This table gives the maximum shift of a host atom and defect formation energy for 6 point defects in crystals that contain protactinium. The values come from calculations with PBEsol, done in the unnamed plane-wave code.

```
crystal	crystal structure	defect	max. shift of a host atom (Å)	defect formation energy (eV)
PaNa3F8	I4/mmm	He interstitial, cell of 25 atoms	0.0	0.3
PaYO4	I4_1/amd	Li interstitial, cell of 25 atoms	0.1	1.1
PaIr3	P4/mmm	Ir-on-Pa antisite, +2.4% biaxial strain in the (001) plane, cell of 32 atoms	0.1	2.8
Pa3Sb4	I-43d	Sb vacancy, cell of 27 atoms	0.3	3.1
PaBr4	I4_1/amd	Pa interstitial, cell of 31 atoms	0.6	9.0
PaN	rock salt	C interstitial, cell of 33 atoms	0.6	3.0
```

In most cases, a larger maximum shift of a host atom goes with a higher defect formation energy. The C interstitial in PaN and the Sb vacancy in Pa3Sb4 go against this tendency. The maximum shift of a host atom of the C interstitial in PaN is larger, 0.6 Å against 0.3 Å. Yet its defect formation energy is lower, 3.0 eV against 3.1 eV.

The defect energies assume exchange of atoms with the pure elements. The defects are neutral.